Films with (11-20) faces compared by surface energy and mean nearest-neighbour distance

The table below lists the surface energy and mean nearest-neighbour distance of 7 films with (11-20) faces, as calculated with MACE-MPA-0 in MACE 0.3.16.

```
crystal	crystal structure	film	surface energy (J/m²)	mean nearest-neighbour distance (Å)
Pd2BiSb(11-20)	P-6m2	10.5 Å	0.7	2.729
AlGaIn3As5(11-20)	R3m	4.2 Å	0.4	2.514
NaYO2(11-20)	R-3m	5.1 Å	1.5	2.260
TiNbAlC(11-20)	P-6m2	4.6 Å	2.4	2.234
Nb2WCN2(11-20)	P3m1	8.8 Å	2.3	2.116
TaWN2(11-20)	P3m1	9.0 Å	1.0	1.975
BN(11-20)	wurtzite	8.9 Å	2.8	1.513
```

On the whole, the surface energy is lower where the mean nearest-neighbour distance is larger, though the tendency is not without exceptions. An exception is TiNbAlC(11-20): its mean nearest-neighbour distance is larger than that of TaWN2(11-20) (2.234 Å against 1.975 Å), yet its surface energy is higher (2.4 J/m² against 1.0 J/m²). No crystal in the table exceeds Pd2BiSb(11-20) in mean nearest-neighbour distance, which reaches 2.729 Å there, and none falls below BN(11-20), at 1.513 Å.